For 13 crystals that contain magnesium, I calculated the band gaps with LDA, using CP2K. The values are collected below. Before these calculations, the structures were relaxed with a different method, PBEsol. The mean atomic mass requires no calculation beyond the formula itself.

| crystal | mean atomic mass (u) | band gap (eV) |
|---|---|---|
| Mg2GeSnO6 (Pm) | 34 | 0.0 |
| MgB2 (P6/mmm) | 15 | 0.0 |
| Mg2InPO2 (I4/mmm) | 38 | 0.0 |
| Mg5Pb (P-62m) | 55 | 0.0 |
| MgAg3 (Cu3Au type) | 87 | 0.0 |
| MgAl3B8 (Pmmm) | 16 | 0.0 |
| MgGeN2 (R3m) | 31 | 0.2 |
| MgZn3HgS5 (R3m) | 58 | 0.8 |
| MgCdSeS (R3m) | 62 | 1.1 |
| MgZnGeO4 (Imma) | 32 | 1.9 |
| MgO (zinc blende) | 20 | 3.2 |
| Mg4ZnO5 (C2/m) | 24 | 3.3 |
| MgSiO3 (R-3) | 20 | 5.9 |

A mean band gap of 2.4 eV is found for the 6 crystals that contain oxygen, compared with 0.3 eV for the remainder. The band gap and the mean atomic mass vary largely independently of each other in these data.

Measured band gaps are generally larger than those obtained with LDA.